Maximum gap near the Fermi level and outward shift of the neighbours for a set of point defects in crystals that contain oxygen

For 9 point defects in crystals that contain oxygen, maximum gap near the Fermi level and outward shift of the neighbours were calculated with r2SCAN+D4 using the unnamed plane-wave code. The results are given below.

```json
[
  {"crystal": "Na2SO4", "crystal structure": "Fddd", "defect": "Na vacancy, cell of 41 atoms", "max. gap near the Fermi level (eV)": 6.079, "mean outward shift of neighbours (Å)": 0.163},
  {"crystal": "AlGa3O6", "crystal structure": "R3", "defect": "O vacancy (site 2 of 2), cell of 39 atoms", "max. gap near the Fermi level (eV)": 3.200, "mean outward shift of neighbours (Å)": -0.070},
  {"crystal": "ThSiO4", "crystal structure": "I4_1/amd", "defect": "O vacancy, cell of 35 atoms", "max. gap near the Fermi level (eV)": 3.193, "mean outward shift of neighbours (Å)": -0.182},
  {"crystal": "KZn2BBr2O3", "crystal structure": "R32", "defect": "B vacancy, cell of 35 atoms", "max. gap near the Fermi level (eV)": 2.789, "mean outward shift of neighbours (Å)": 0.021},
  {"crystal": "Ba2SiO4", "crystal structure": "Pnma", "defect": "O vacancy (site 1 of 3), cell of 27 atoms", "max. gap near the Fermi level (eV)": 2.609, "mean outward shift of neighbours (Å)": -0.142},
  {"crystal": "AgCNO", "crystal structure": "Cmcm", "defect": "O vacancy, cell of 31 atoms", "max. gap near the Fermi level (eV)": 2.584, "mean outward shift of neighbours (Å)": -0.032},
  {"crystal": "LaAgO2", "crystal structure": "P6_3/mmc", "defect": "La-on-Ag antisite, cell of 32 atoms", "max. gap near the Fermi level (eV)": 2.399, "mean outward shift of neighbours (Å)": 0.146},
  {"crystal": "Mg2Zn5O7", "crystal structure": "R3m", "defect": "Zn-on-Mg antisite (site 1 of 2), cell of 42 atoms", "max. gap near the Fermi level (eV)": 1.458, "mean outward shift of neighbours (Å)": 0.014},
  {"crystal": "InCu7O4", "crystal structure": "C2/m", "defect": "Cu vacancy (site 4 of 4), cell of 23 atoms", "max. gap near the Fermi level (eV)": 0.474, "mean outward shift of neighbours (Å)": 0.020}
]
```

Within this set, outward shift of the neighbours does not follow maximum gap near the Fermi level in any clear way. Of all entries, the Na vacancy in Na2SO4 shows the largest outward shift of the neighbours (0.163 Å) and the O vacancy in ThSiO4 the smallest (-0.182 Å).